# Crystals of three elements and their calculated band gaps

The following table reports calculated values of the band gaps for 14 crystals of three elements, obtained at the GLLB-SC level in GPAW. Before these calculations, all structures were relaxed using PBEsol. Only the mean atomic mass is independent of the calculations, being determined by the formula alone.

```
crystal   structure  band gap (eV)  mean atomic mass (u)
Mg2TiO4      spinel           7.12                 22.92
Si3Ge3N8         C2           4.70                 29.59
SrTiO3       P4/mbm           3.94                 36.70
Sc2InN3        C2/m           3.27                 41.13
HfSi2N4          Cc           3.82                 41.53
Al2InP3        P3m1           2.32                 43.62
Zn2SO            Cm           2.70                 44.70
AlGa3P4        Amm2           2.61                 45.01
SiPbO4          I-4           3.97                 49.88
HfGe2N4         R3m           2.15                 54.25
Si7Ge8Sn         Pm           0.54                 56.02
ZnSiAs2       I-42d           1.95                 60.83
ZrHfS4       P2_1/c           1.23                 66.33
BaSeS            Cc           2.04                 82.79
```

Si7Ge8Sn has the smallest band gap in the table, 0.54 eV, whereas that of Mg2TiO4, 7.12 eV, is the largest. On the whole, the band gap and the mean atomic mass move in opposite directions: where the band gap is larger, the mean atomic mass is usually lower. One pair that goes against it is SiPbO4 and Sc2InN3. Although SiPbO4 has the larger band gap, 3.97 eV compared with 3.27 eV, its mean atomic mass of 49.88 u is higher than the 41.13 u of Sc2InN3.